For 7 point defects in crystals that contain lithium, the distance to the site's neighbours and change in volume per atom were calculated at the PBE level using ABINIT. The results are collected in the following table.

\begin{tabular}{lrrrr}
\hline
crystal & crystal structure & defect & mean distance to neighbours (Å) & change in volume (\%) \\
\hline
Li2NbBiO6 & R-3 & Ti-doped, cell of 40 atoms & 1.9774 & -0.5 \\
LiTaO3 & R-3 & 25\% W & 2.0008 & -0.8 \\
Ba2NaLiH6 & Fm-3m & Cd-doped, cell of 40 atoms & 2.0304 & 0.2 \\
LiH & rock salt & Na-doped, cell of 54 atoms & 2.1544 & 3.0 \\
LiHgP & R3m & 12.5\% Se, +3\% biaxial strain in the (111) plane & 2.8476 & 1.6 \\
LiTi2Ag & P4mm & 25\% Hf & 3.0142 & 4.1 \\
K2LiAgS2 & P-4m2 & Ba-doped, cell of 24 atoms & 3.3121 & 3.9 \\
\hline
\end{tabular}

A larger change in volume per atom mostly goes with a larger distance to the site's neighbours in this table. Compare Ti-doped Li2NbBiO6 and LiTaO3 with 25% W: the change in volume per atom is -0.5 % for Ti-doped Li2NbBiO6 and -0.8 % for LiTaO3 with 25% W, so Ti-doped Li2NbBiO6 has the larger change in volume per atom. Its distance to the site's neighbours, however, is smaller: 1.9774 Å against 2.0008 Å.